Using VASP 6.6.1, we computed the band gaps of 12 crystals of space group Cc at the HSE06 level. The results are listed in the table. The column for the mean atomic mass contains values derived from the chemical formulae, not from the calculations.

| crystal | band gap (eV) | mean atomic mass (u) |
|---|---|---|
| PNO | 6.7 | 20 |
| AsNO | 4.2 | 35 |
| Al2TeSeS | 3.5 | 59 |
| Mg2CdSe3 | 2.9 | 66 |
| SbNO | 2.7 | 51 |
| Ga2Te2Se | 2.1 | 95 |
| Li2SnTe3 | 1.8 | 86 |
| Zn2P3C2N | 1.7 | 33 |
| Ga2Te3 | 1.4 | 104 |
| CdGeAsP | 1.1 | 73 |
| InAgTeSe | 1.0 | 107 |
| InCdAgSe3 | 0.9 | 95 |

Values of the band gap span the interval between 0.9 eV, found for InCdAgSe3, and 6.7 eV, found for PNO. For the majority of entries, a crystal whose band gap is larger than that of another has a lower mean atomic mass. Comparing Mg2CdSe3 and Zn2P3C2N shows a deviation from this behaviour, since Mg2CdSe3 combines a larger band gap (2.9 eV against 1.7 eV) with a mean atomic mass that is higher (66 u against 33 u). Separating the 3 crystals that contain oxygen from the rest gives mean values of the band gap of 4.5 eV and 1.8 eV, respectively.